# Computed volume per atom and density for crystals that contain cadmium

Using PBE as implemented in VASP 6.6.1, we computed the volume per atom and density of 13 crystals that contain cadmium. The table below summarizes these values. The column for mean atomic mass is derived from each formula and does not depend on the calculations.

\begin{tabular}{lrrrr}
\hline
crystal & structure & volume per atom (Å³) & mean atomic mass (u) & density (g/cm³) \\
\hline
CdSe & P2\_12\_12\_1 & 34.58 & 95.69 & 4.6 \\
Cd3S2 & Pm-3m & 27.29 & 80.27 & 4.9 \\
In3Cd & Fm-3m & 27.05 & 114.22 & 7.0 \\
Cd4SeS3 & I-42m & 26.98 & 78.10 & 4.8 \\
CdBr & CsCl type & 26.79 & 96.16 & 6.0 \\
Cd2TeO & Pna2\_1 & 24.77 & 92.10 & 6.2 \\
MnCd2 & fluorite & 22.79 & 93.25 & 6.8 \\
Cd2S & cubic Laves & 22.00 & 85.63 & 6.5 \\
Mg4CdS3 & Im-3m & 19.10 & 38.23 & 3.3 \\
Mg2CdS3 & I4/mmm & 18.94 & 42.87 & 3.8 \\
Nb3Cd & P6\_3/mmc & 18.73 & 97.78 & 8.7 \\
Be3CdSe4 & P4/mmm & 18.12 & 56.92 & 5.2 \\
Cd2SnO4 & spinel & 14.51 & 58.22 & 6.7 \\
\hline
\end{tabular}

In general, the density is higher where the mean atomic mass is higher, although the trend is not strict. Compare CdSe with Cd2SnO4. The mean atomic mass is higher for CdSe (95.69 u against 58.22 u), but the density of CdSe is lower (4.6 g/cm³ against 6.7 g/cm³). Although the atoms of CdSe are heavier, it is the less dense of the two, because they take up more room, with a volume per atom of 34.58 Å³ against 14.51 Å³ for Cd2SnO4.

Volumes from PBE tend to be slightly larger than measured values, which makes the resulting densities slightly too low.